We computed surface energy and electron affinity with r2SCAN in the unnamed plane-wave code for 9 films that contain copper, and the table gives the results.

```json
[
  {"crystal": "Ba2Cu2O3(100)", "crystal structure": "C2/m", "film": "6.5 Å", "surface energy (J/m²)": 0.555, "electron affinity (eV)": 1.4},
  {"crystal": "LiCuBrCl(11-20)", "crystal structure": "P3m1", "film": "7.8 Å", "surface energy (J/m²)": 0.127, "electron affinity (eV)": 2.6},
  {"crystal": "CuCl(110)", "crystal structure": "zinc blende", "film": "5.6 Å", "surface energy (J/m²)": 0.026, "electron affinity (eV)": 3.7},
  {"crystal": "Cu2O(311)", "crystal structure": "Pn-3m", "film": "6.4 Å", "surface energy (J/m²)": 0.961, "electron affinity (eV)": 4.0},
  {"crystal": "CuInS2(11-20)", "crystal structure": "P6_3/mmc", "film": "9.8 Å", "surface energy (J/m²)": 0.419, "electron affinity (eV)": 4.3},
  {"crystal": "CaCu2O3(100)", "crystal structure": "Pmmn", "film": "4.1 Å", "surface energy (J/m²)": 0.919, "electron affinity (eV)": 4.4},
  {"crystal": "GaCuO2(100)", "crystal structure": "Pna2_1", "film": "8.0 Å", "surface energy (J/m²)": 0.874, "electron affinity (eV)": 4.7},
  {"crystal": "Cu2GeS3(010)", "crystal structure": "Imm2", "film": "16.5 Å", "surface energy (J/m²)": 0.376, "electron affinity (eV)": 4.7},
  {"crystal": "Zn2CuAs2O8(001)", "crystal structure": "P-1", "film": "18.8 Å", "surface energy (J/m²)": 0.381, "electron affinity (eV)": 6.1}
]
```

The electron affinity and the surface energy appear to vary independently across this table. At one end of the electron affinity range we find Zn2CuAs2O8(001) with 6.1 eV, and at the other end Ba2Cu2O3(100) with 1.4 eV.